Calculated density, minimum optical phonon frequency and maximum zone-centre phonon frequency without LO shift of crystals that contain yttrium

Calculations with SevenNet-0 in SevenNet 0.13.0 were carried out for 15 crystals that contain yttrium, and the resulting density, minimum optical phonon frequency and maximum zone-centre phonon frequency without LO shift are tabulated below. The column of mean atomic masses was derived from the formulas, not from the calculations.

| crystal | density (g/cm³) | mean atomic mass (u) | min. optical phonon at Γ (cm⁻¹) | max. phonon at Γ, no LO shift (cm⁻¹) |
|---|---|---|---|---|
| YTaSi2O8 (I-4m2) | 5.54 | 38 | 127.06 | 1017.23 |
| LaYSi2O7 (C2) | 4.23 | 36 | 66.16 | 979.20 |
| Y2VCrO6 (P4/mmm) | 5.35 | 38 | -198.76 | 750.35 |
| LaYCu2O4 (C2/m) | 5.11 | 52 | 76.46 | 677.46 |
| YScGa6N8 (C2/m) | 6.40 | 42 | -174.62 | 671.46 |
| Y2GaInO6 (P-6m2) | 5.54 | 46 | 65.79 | 665.91 |
| YCrO3 (R3c) | 5.41 | 38 | 114.30 | 655.41 |
| Lu2YAlO6 (R-3) | 7.38 | 56 | 114.81 | 628.93 |
| Y3ScGa2N6 (C2/m) | 5.83 | 45 | 67.35 | 585.48 |
| LuYO3 (P-3m1) | 7.80 | 62 | 61.46 | 516.97 |
| YScN2 (P3m1) | 4.30 | 40 | 196.38 | 495.62 |
| YAg2AuCl6 (Fm-3m) | 4.07 | 71 | -103.47 | 307.49 |
| YPbPS (P4/mmm) | 6.08 | 90 | 39.71 | 205.29 |
| YPtSb (half-Heusler) | 9.26 | 135 | 112.89 | 153.97 |
| NaYBi (I4/mmm) | 5.28 | 107 | 42.22 | 139.99 |

The highest maximum zone-centre phonon frequency without LO shift in the table is found for YTaSi2O8, at 1017.23 cm⁻¹, and the lowest maximum zone-centre phonon frequency without LO shift for NaYBi, at 139.99 cm⁻¹. If the crystals are compared pairwise, the one with the higher maximum zone-centre phonon frequency without LO shift mostly has the lower mean atomic mass.

The trend does not hold for LaYCu2O4 and YScN2: although LaYCu2O4 has the higher maximum zone-centre phonon frequency without LO shift of the two (677.46 cm⁻¹ against 495.62 cm⁻¹), its mean atomic mass of 52 u is higher than the 40 u of YScN2. For the 8 crystals that contain oxygen, the maximum zone-centre phonon frequency without LO shift averages 736.43 cm⁻¹. The remaining crystals average 365.61 cm⁻¹.

A sign convention is used for the phonon frequencies in the table: an imaginary frequency is given as a negative number. A structure with such a frequency is not stable in the form shown. It should be kept in mind that such calculations cannot establish whether every crystal listed can be made. Some are known only on paper.